The table below lists the band gap and effective electron mass of 11 crystals that contain oxygen, as calculated with WC in PySCF 2.15.1. The crystal structures used here had previously been relaxed with PBE. Unlike the other columns, the mean atomic mass is not calculated but obtained from the formula of each crystal.

| crystal | band gap (eV) | electron mass (mₑ) | mean atomic mass (u) |
|---|---|---|---|
| AlInCu2O4 (P-3m1) | 0.47 | 0.50 | 42 |
| SnPbO3 (cubic perovskite) | 0.75 | 0.21 | 75 |
| AlGaCu2O4 (P-3m1) | 1.05 | 0.50 | 36 |
| ScAlCu2O4 (P-3m1) | 1.64 | 0.57 | 33 |
| TiSnPb2O6 (Pm) | 1.75 | 0.57 | 68 |
| PbZrO3 (cubic perovskite) | 2.17 | 0.26 | 69 |
| TiSnPb2O6 (Fm-3m) | 2.40 | 0.28 | 68 |
| Ba2TiSnO6 (Fm-3m) | 2.58 | 0.45 | 54 |
| SnSiO4 (F-43m) | 2.67 | 0.45 | 35 |
| BaSrTiSnO6 (F-43m) | 2.78 | 0.46 | 49 |
| TiSiO4 (F-43m) | 3.92 | 3.66 | 23 |

The effective electron mass is largest for TiSiO4, which reaches 3.66 mₑ, and smallest for SnPbO3, which has 0.21 mₑ. A higher mean atomic mass is generally accompanied by a smaller effective electron mass in this table. The tendency does not hold in every case. Compare TiSnPb2O6 (Pm) and SnSiO4: the former has the higher mean atomic mass (68 u against 35 u), but its effective electron mass is larger (0.57 mₑ against 0.45 mₑ).

Band gaps calculated with WC are usually smaller than measured ones. Calculations such as these cannot tell us whether every crystal listed can actually be made, and some are known only on paper.